Here are 9 films that contain indium together with their electron affinity, band gap and ionisation energy. These values are calculated, not measured: the method is r2SCAN, and the program is the unnamed code. Before these calculations, the crystal structures had been relaxed with PBEsol.

| crystal | crystal structure | film | electron affinity (eV) | band gap (eV) | ionisation energy (eV) |
|---|---|---|---|---|---|
| Ga3InSb2AsP(010) | Cm | 10.5 Å | 4.1 | 0.93 | 4.99 |
| In2CuAgS4(100) | I-4 | 11.2 Å | 4.0 | 1.23 | 5.25 |
| GaIn2Sb3(11-20) | P3m1 | 9.0 Å | 3.9 | 0.90 | 4.77 |
| In5As3N2(11-20) | R3m | 4.0 Å | 3.8 | 1.70 | 5.46 |
| In2SbAs(11-20) | R3m | 8.9 Å | 3.9 | 1.05 | 4.95 |
| InCuSe2(11-20) | R3m | 4.1 Å | 3.9 | 1.53 | 5.41 |
| Sc3InN4(11-20) | R-3m | 8.0 Å | 3.1 | 0.72 | 3.80 |
| In5Sb2P3(100) | I-4m2 | 8.7 Å | 3.9 | 0.93 | 4.87 |
| Al3InAs4(010) | Cm | 6.1 Å | 4.4 | 1.22 | 5.60 |

There is a clear tendency here: where the band gap is larger, the ionisation energy is usually higher too. An exception appears with InCuSe2(11-20) and Al3InAs4(010). Although InCuSe2(11-20) has the larger band gap (1.53 eV against 1.22 eV), its ionisation energy of 5.41 eV is lower than the 5.60 eV of Al3InAs4(010).